## The effective hole mass, density and volume per atom of crystals that contain silver

Set out below are the effective hole mass, density and volume per atom of 11 crystals that contain silver. Every value was calculated with the unnamed plane-wave code, using r2SCAN+D4. It should be borne in mind that such calculations say nothing about whether every one of these crystals can be synthesised. Some are purely hypothetical.

```
crystal      structure  hole mass (mₑ)  density (g/cm³)  volume per atom (Å³)
MgZnGaAgS4         I-4             0.7             3.90                 21.03
AlAgSiTe4          I-4             0.3             5.23                 30.52
MgAg2SiS4       Pmn2_1             1.0             3.85                 21.35
Zn2AlAgO4        I-42m             2.2             5.70                 12.00
AgAuO             Cmme             0.4            10.21                 17.39
Zn2AlAgS2O2       Fmm2             0.7             4.79                 15.66
Na2In3AgS6        C2/m             0.5             4.71                 20.29
Na2TlAgO2         I4mm             0.5             6.28                 17.21
Zn2AlAgS4        I-42m             0.7             4.06                 20.14
Ag3SI               R3             1.1             6.92                 23.15
Na2Al3AgO6        C2/m             1.1             4.69                  9.76
```

- The density ranges from 3.85 g/cm³ for MgAg2SiS4 to 10.21 g/cm³ for AgAuO.
- No evident connection between the effective hole mass and the density emerges from these values.
- The 6 crystals that contain sulfur have a mean density of 4.71 g/cm³, the remainder one of 6.42 g/cm³.